**Films with (110) faces: electron affinity, ionisation energy and minimum direct gap**

Each row of the table belongs to one of 13 films with (110) faces and shows its electron affinity, ionisation energy and minimum direct gap, as GPAW calculates them with PBEsol.

| crystal | crystal structure | film | electron affinity (eV) | ionisation energy (eV) | minimum direct gap (eV) |
|---|---|---|---|---|---|
| NaLiCl2(110) | P4/mmm | 13.4 Å | 1.4 | 6.70 | 5.34 |
| ZrSiO4(110) | I4_1/amd | 4.7 Å | 3.9 | 7.80 | 4.01 |
| RbI(110) | CsCl type | 18.5 Å | 1.8 | 4.98 | 3.21 |
| Ta2O5(110) | C2/c | 9.1 Å | 3.6 | 6.69 | 3.08 |
| LiH(110) | rock salt | 14.1 Å | 1.5 | 4.25 | 2.79 |
| Mg5Zn5Te6S4(110) | – | 11 Å, S at the surface | 4.0 | 5.47 | 1.51 |
| GaB2As3(110) | Cmc2_1 | 10.7 Å | 4.1 | 4.85 | 1.44 |
| Sb2AsS2(110) | C2/m | 7.3 Å | 4.2 | 5.25 | 1.20 |
| ZnSnP2(110) | I-42d | 8.0 Å | 4.5 | 5.17 | 1.11 |
| InSb(110) | zinc blende | 11.5 Å | 4.0 | 4.56 | 0.61 |
| GeSn(110) | zinc blende | 10.8 Å, H-capped | 3.9 | 4.40 | 0.54 |
| Mg2Si(110) | antifluorite | 4.5 Å | 3.3 | 3.81 | 0.53 |
| Ge3Sn(110) | C2/m | 11.9 Å, H-capped | 3.9 | 4.40 | 0.47 |

In most cases, a crystal with a higher ionisation energy also shows a larger minimum direct gap. Compare ZnSnP2(110) with LiH(110): the ionisation energy is 5.17 eV for ZnSnP2(110) and 4.25 eV for LiH(110), while the minimum direct gap is 1.11 eV and 2.79 eV. So the crystal with the higher ionisation energy here has the smaller minimum direct gap.

Compare Mg5Zn5Te6S4(110) with RbI(110) as well. Here the higher ionisation energy belongs to Mg5Zn5Te6S4(110) (5.47 eV, while RbI(110) has 4.98 eV), and still Mg5Zn5Te6S4(110) shows a smaller minimum direct gap, namely 1.51 eV against 3.21 eV. The mean minimum direct gap is 0.71 eV among the 3 crystals that contain tin, compared with 2.37 eV among the others.